So far, 20 point defects in crystals that contain tantalum have been calculated with SevenNet-0 in SevenNet 0.13.0, and their change in volume per atom and distance to the site's neighbours are listed in the table.

```
crystal     crystal structure                                               defect  change in volume (%)  mean distance to neighbours (Å)
TiTaV2C4                 P2/c                                             12.5% Cr                 -0.27                             2.12
Ta3NbN4O4                  Cm                                                25% C                  1.29                             2.00
TaNbVN3                  P3m1                           Na-doped, cell of 24 atoms                 -0.39                             2.28
Ba2TaFeO6              P4/mmm                                              8.33% N                 -0.24                             1.96
LiTaO3                    R3c                           Ag-doped, cell of 70 atoms                  0.44                             2.13
TaCo6W                  P-6m2  16.7% Ni, +0.75% biaxial strain in the (0001) plane                  0.24                             2.55
Ta2Nb2AsP3                 C2                                             8.33% Si                  0.38                             2.61
Ta3Ru5B2               P4/mbm                           Hf-doped, cell of 40 atoms                  0.32                             2.69
TaNbS8                   P422                                             6.25% Se                  1.32                             2.29
TiTa2Co9                 P3m1                                             11.1% Ru                  2.19                             2.40
Ta3VO10                    Pm                                                 5% N                  0.30                             2.03
TaSiC2                   P3m1                                             12.5% As                  7.73                             2.39
HfTa2Nb2C5                R3m                            B-doped, cell of 30 atoms                  0.67                             2.30
TaPbSe2                 P-6m2                                                25% W                 -1.75                             2.59
TaPt3                    Pmmn                                             8.33% Zn                 -0.23                             2.81
TaNbAl6                  C2/m                           Hg-doped, cell of 48 atoms                  0.92                             2.91
Ti5TaAl2C4               P3m1                                             12.5% Zn                  0.13                             3.00
TaNbCN                   Amm2                            W-doped, cell of 24 atoms                 -0.63                             2.29
TaVC2                  P4/mmm                                              12.5% W                  1.10                             2.22
TaNbN2                   Pmm2        25% Sb, −1% biaxial strain in the (010) plane                  3.26                             2.41
```

Ranked by distance to the site's neighbours, Ti5TaAl2C4 with 12.5% Zn stands at the top with 3.00 Å and Ba2TaFeO6 with 8.33% N at the bottom with 1.96 Å. Across these crystals, distance to the site's neighbours does not follow change in volume per atom in any obvious way. The 4 crystals that contain oxygen have a mean distance to the site's neighbours of 2.03 Å, and the others one of 2.49 Å.